Point defects in crystals that contain germanium compared by change in volume per atom and density of states near the Fermi level

For 16 point defects in crystals that contain germanium, the change in volume per atom and density of states near the Fermi level were computed at the PBE level with CP2K. The table gives the results.

```json
[
  {"crystal": "Ge5C3", "crystal structure": "Cm", "defect": "16.7% As", "change in volume (%)": 9.8, "DOS within 0.4 eV of the Fermi level (states/eV per atom)": 0.195},
  {"crystal": "Pt3Ge2", "crystal structure": "Cmcm", "defect": "25% Bi", "change in volume (%)": 7.6, "DOS within 0.4 eV of the Fermi level (states/eV per atom)": 0.406},
  {"crystal": "Si3Ge5C2", "crystal structure": "Cm", "defect": "20% Sb", "change in volume (%)": 5.2, "DOS within 0.4 eV of the Fermi level (states/eV per atom)": 0.205},
  {"crystal": "Si8Ge7C", "crystal structure": "Amm2", "defect": "14.3% Sb", "change in volume (%)": 3.0, "DOS within 0.4 eV of the Fermi level (states/eV per atom)": 0.153},
  {"crystal": "WGe2", "crystal structure": "I4/mmm", "defect": "20% Ta", "change in volume (%)": 1.2, "DOS within 0.4 eV of the Fermi level (states/eV per atom)": 0.326},
  {"crystal": "SiGe2Sn", "crystal structure": "P-4m2", "defect": "25% Ga", "change in volume (%)": 1.2, "DOS within 0.4 eV of the Fermi level (states/eV per atom)": 0.194},
  {"crystal": "SnGeSiC", "crystal structure": "P3m1", "defect": "25% B", "change in volume (%)": 1.1, "DOS within 0.4 eV of the Fermi level (states/eV per atom)": 0.122},
  {"crystal": "Pt2SiGe", "crystal structure": "P2_1/m", "defect": "25% Zn", "change in volume (%)": 1.0, "DOS within 0.4 eV of the Fermi level (states/eV per atom)": 0.296},
  {"crystal": "SiGe2C", "crystal structure": "P-4m2", "defect": "Ga-doped, cell of 32 atoms", "change in volume (%)": 0.3, "DOS within 0.4 eV of the Fermi level (states/eV per atom)": 0.140},
  {"crystal": "Si3GeSnC3", "crystal structure": "P3m1", "defect": "8.33% N", "change in volume (%)": 0.3, "DOS within 0.4 eV of the Fermi level (states/eV per atom)": 0.161},
  {"crystal": "HfTiGe2", "crystal structure": "Amm2", "defect": "25% Zr", "change in volume (%)": 0.2, "DOS within 0.4 eV of the Fermi level (states/eV per atom)": 0.530},
  {"crystal": "NiPt3SiGe3", "crystal structure": "Pm", "defect": "16.7% Pd", "change in volume (%)": -0.1, "DOS within 0.4 eV of the Fermi level (states/eV per atom)": 0.319},
  {"crystal": "Zr4Co7Ge6", "crystal structure": "Im-3m", "defect": "25% Hf", "change in volume (%)": -0.4, "DOS within 0.4 eV of the Fermi level (states/eV per atom)": 0.529},
  {"crystal": "Ge4Sn", "crystal structure": "C2/m", "defect": "12.5% P", "change in volume (%)": -1.4, "DOS within 0.4 eV of the Fermi level (states/eV per atom)": 0.167},
  {"crystal": "Ge5Sn3", "crystal structure": "Pm", "defect": "16.7% Ga", "change in volume (%)": -2.9, "DOS within 0.4 eV of the Fermi level (states/eV per atom)": 0.170},
  {"crystal": "SiGeSn2", "crystal structure": "Pmm2", "defect": "25% As", "change in volume (%)": -3.1, "DOS within 0.4 eV of the Fermi level (states/eV per atom)": 0.327}
]
```

The density of states near the Fermi level and the change in volume per atom show no clear relation in this table. Ge5C3 with 16.7% As and SiGe2Sn with 25% Ga have nearly the same density of states near the Fermi level, 0.195 states/eV per atom and 0.194 states/eV per atom, but clearly different changes in volume per atom, 9.8 % and 1.2 %. Crystals that contain carbon (6 in the table) reach a mean density of states near the Fermi level of 0.163 states/eV per atom, compared with 0.326 states/eV per atom for the rest. No crystal in the table exceeds the density of states near the Fermi level of HfTiGe2 with 25% Zr, and none falls below that of SnGeSiC with 25% B.